# Minimum direct gap, electron affinity and ionisation energy in films with (11-20) faces

The table below lists the minimum direct gap, electron affinity and ionisation energy of 12 films with (11-20) faces. I calculated all values with LDA in VASP. All structures were first relaxed with PBE, and the calculations start from those.

```
crystal          crystal structure                    film  minimum direct gap (eV)  electron affinity (eV)  ionisation energy (eV)
Al2InP3(11-20)                P3m1                   6.0 Å                     0.61                   5.136                     5.7
NaAgBrCl(11-20)                R3m                   8.3 Å                     2.26                   3.738                     6.0
AlGaSbAs(11-20)               P3m1                   6.3 Å                     0.88                   4.764                     5.3
Si2Ge(11-20)                  P3m1         3.9 Å, H-capped                     2.04                   3.161                     5.2
BeSnAs2(11-20)                 R3m                   4.0 Å                     1.04                   4.657                     5.4
MgCdTe2(11-20)                 R3m                   9.3 Å                     1.73                   4.051                     5.8
GaAlAs2(11-20)                 R3m                   4.1 Å                     1.76                   3.974                     5.6
Cs2RbKI4(11-20)                  –  11 Å, K at the surface                     3.22                   2.262                     5.5
LiTaO3(11-20)                  R3c                  10.4 Å                     3.33                   3.673                     7.0
AlIn2As3(11-20)               P3m1                   6.4 Å                     0.71                   4.831                     5.3
Pb2PF(11-20)                  R-3m                   4.2 Å                     1.42                   3.314                     4.3
Pb3SeS2(11-20)               P-3m1                   8.6 Å                     1.30                   3.724                     4.9
```

LiTaO3(11-20) has the largest minimum direct gap here (3.33 eV), while Al2InP3(11-20) sits at the other end with 0.61 eV. Crystals with a larger minimum direct gap mostly turn out to have a smaller electron affinity. The tendency does not hold for NaAgBrCl(11-20) compared with Pb2PF(11-20). Although the minimum direct gap of NaAgBrCl(11-20) is larger (2.26 eV against 1.42 eV), its electron affinity, 3.738 eV, is larger than the 3.314 eV of Pb2PF(11-20). Averaging the minimum direct gap gives 0.99 eV for the 4 crystals that contain aluminium and 2.04 eV for all the others.